Sheets that contain lead: band gap, energy above the bulk and ionisation energy

Listed here are 6 sheets that contain lead with their band gap, energy above the bulk and ionisation energy, all calculated with rVV10 using Quantum ESPRESSO 7.5.

| crystal | form | band gap (eV) | energy above the bulk (J/m²) | ionisation energy (eV) |
|---|---|---|---|---|
| PbAs2Te2Se2 | single layer | 0.6 | 0.4 | 5.2 |
| PbBi2Te4 | 2 layers | 0.6 | 0.4 | 5.2 |
| PbBr2 | 2 layers | 2.5 | 0.2 | 7.0 |
| GePbI2Br2 | 3 layers | 1.9 | 0.3 | 6.4 |
| PbO | 4 layers | 1.4 | 0.5 | 4.4 |
| SnPbO2 | single layer | 2.3 | 0.5 | 4.8 |

Crystals with a higher ionisation energy tend to have a lower energy above the bulk. The highest ionisation energy in the table belongs to PbBr2, at 7.0 eV, and the lowest to PbO, at 4.4 eV.